**Results for crystals of space group Fmm2 that contain nitrogen: lattice parameter a and shear modulus**

Calculations with PET-OMat-S in UPET give the lattice parameter a and shear modulus for each of the 10 crystals of space group Fmm2 that contain nitrogen in the table.

| crystal | a (Å) | shear modulus (GPa) |
|---|---|---|
| GaIn3As2N2 | 7.638 | 33.2 |
| Al2Ga2P3N | 7.430 | 54.9 |
| Ga3InAs2N2 | 7.335 | 41.6 |
| In8AsN7 | 7.330 | 46.8 |
| Al2Ga2PN3 | 6.701 | 84.3 |
| Al2B2P3N | 6.585 | 82.6 |
| Y2Sc4GaInN8 | 6.579 | 95.0 |
| TaW7N8 | 5.744 | 144.1 |
| TaV7N8 | 5.547 | 248.8 |
| Cr2WMoN4 | 5.494 | 144.2 |

- On the whole, the shear modulus and the lattice parameter a move in opposite directions: where the shear modulus is higher, the lattice parameter a is mostly smaller.
- An exception can be seen in Al2Ga2P3N and Ga3InAs2N2. With a shear modulus of 54.9 GPa against 41.6 GPa, Al2Ga2P3N has the higher shear modulus, and still its lattice parameter a is larger: 7.430 Å against 7.335 Å for Ga3InAs2N2.
- Of the crystals in the table, TaV7N8 has the highest shear modulus (248.8 GPa) and GaIn3As2N2 has the lowest shear modulus (33.2 GPa).